### Calculated formation energy, maximum zone-centre phonon frequency without LO shift, volume per atom and minimum optical phonon frequency for crystals of space group P4/mbm

The following formation energy, maximum zone-centre phonon frequency without LO shift, volume per atom and minimum optical phonon frequency of 18 crystals of space group P4/mbm were calculated with UPET at the PET-MAD-S 1.6 level.

| crystal | formation energy (eV/atom) | max. phonon at Γ, no LO shift (cm⁻¹) | volume per atom (Å³) | min. optical phonon at Γ (cm⁻¹) |
|---|---|---|---|---|
| Na3SiH7 | -0.14 | 1909.96 | 10.42 | -227.95 |
| NaAsTe2 | -0.19 | 162.02 | 29.42 | -137.81 |
| Rb3SiH7 | -0.22 | 1816.79 | 15.79 | 29.96 |
| V2Al5 | -0.23 | 385.14 | 15.36 | 98.29 |
| Th3Al2 | -0.32 | 306.02 | 27.67 | 47.32 |
| KAsTe2 | -0.33 | 177.12 | 34.24 | -128.81 |
| RbAsTe2 | -0.34 | 181.07 | 36.75 | -121.93 |
| CsAsTe2 | -0.36 | 191.29 | 39.72 | -112.77 |
| LiSc2Ga2 | -0.52 | 389.83 | 19.42 | 77.80 |
| TiTa2Si2 | -0.72 | 473.15 | 15.29 | 107.83 |
| La2CdPd2 | -0.80 | 128.45 | 24.72 | 42.08 |
| TiNb2Si2 | -0.80 | 443.76 | 15.60 | 156.17 |
| La2Pd2Pb | -0.90 | 137.62 | 25.73 | 45.47 |
| Zr2TiSi2 | -0.92 | 399.06 | 17.72 | 139.24 |
| La2Pd2Bi | -1.01 | 147.43 | 25.55 | 51.18 |
| KCaI3 | -1.92 | 178.70 | 43.61 | -38.16 |
| KBaI3 | -1.98 | 133.17 | 54.33 | -43.73 |
| RbScF4 | -3.90 | 595.81 | 16.88 | -72.87 |

A higher maximum zone-centre phonon frequency without LO shift generally goes with a smaller volume per atom across these crystals. The tendency does not hold for CsAsTe2 and La2CdPd2. With a higher maximum zone-centre phonon frequency without LO shift (191.29 cm⁻¹ against 128.45 cm⁻¹), CsAsTe2 still has a larger volume per atom (39.72 Å³ against 24.72 Å³). RbAsTe2 is also an exception: its maximum zone-centre phonon frequency without LO shift of 181.07 cm⁻¹ is higher than the 137.62 cm⁻¹ of La2Pd2Pb, yet its volume per atom of 36.75 Å³ is larger than that of La2Pd2Pb (25.73 Å³). The volumes per atom span 10.42 Å³ (Na3SiH7) to 54.33 Å³ (KBaI3). Along NaAsTe2 29.42 Å³, KAsTe2 34.24 Å³, RbAsTe2 36.75 Å³, CsAsTe2 39.72 Å³, where only one element changes down its group, the volume per atom rises at each step. Imaginary phonon frequencies appear in this table with a negative sign. A structure with such frequencies is not stable in this form.